### Table of density of states near the Fermi level and maximum atomic spin moment for crystals of space group P-6m2

For 8 crystals of space group P-6m2, we calculated the density of states near the Fermi level and maximum atomic spin moment with PBE in CP2K 2026.2, and the results are collected below. No calculation is needed for the mean atomic mass, which is fixed by the chemical formula.

| crystal | mean atomic mass (u) | DOS within 0.2 eV of the Fermi level (states/eV per atom) | max. spin moment of an atom (μB) |
|---|---|---|---|
| MgVHg6 | 159.85 | 0.630 | 3.564 |
| TaCo6W | 89.80 | 0.751 | 0.465 |
| Cr2TeSe | 77.64 | 0.436 | 4.224 |
| LaNi4Cu | 72.87 | 0.930 | 0.226 |
| TiPbN2 | 70.77 | 0.684 | 1.173 |
| HfCrN2 | 64.62 | 0.433 | 2.733 |
| Co3Ge2 | 64.41 | 0.923 | 1.081 |
| KMoAsCl2 | 56.17 | 0.190 | 1.672 |

A higher density of states near the Fermi level tends to go with a smaller maximum atomic spin moment, although not in every case. This does not hold for MgVHg6 and KMoAsCl2. The density of states near the Fermi level of MgVHg6 is higher (0.630 states/eV per atom against 0.190 states/eV per atom), but its maximum atomic spin moment of 3.564 μB is larger than the 1.672 μB of KMoAsCl2. The density of states near the Fermi level ranges from 0.190 states/eV per atom for KMoAsCl2 up to 0.930 states/eV per atom for LaNi4Cu.